For 9 crystals of space group P-6, we calculated the density of states near the Fermi level and lattice parameter a. The calculations used PW91 and were carried out in VASP.

| crystal | DOS within 0.2 eV of the Fermi level (states/eV per atom) | a (Å) |
|---|---|---|
| TaCo6SiGe | 1.180 | 6.78 |
| TaIr6SiGe | 0.707 | 7.39 |
| Ta2RuN3 | 0.693 | 5.18 |
| LiMgPt4 | 0.492 | 4.81 |
| TaNi6SiGe | 0.471 | 6.82 |
| Ta2WN3 | 0.393 | 5.21 |
| TaPt6SiGe | 0.389 | 7.01 |
| Pd6Si2Ge | 0.247 | 6.65 |
| HfTa2N3 | 0.234 | 5.30 |

Knowing the density of states near the Fermi level of a crystal here says little about its lattice parameter a. The density of states near the Fermi level of Ta2WN3 is 0.393 states/eV per atom, and that of TaPt6SiGe is 0.389 states/eV per atom. These are nearly the same. The lattice parameter a, 5.21 Å against 7.01 Å, is clearly not. Among the crystals, 5 contain germanium. Their mean lattice parameter a is 6.93 Å, compared with 5.12 Å for the others.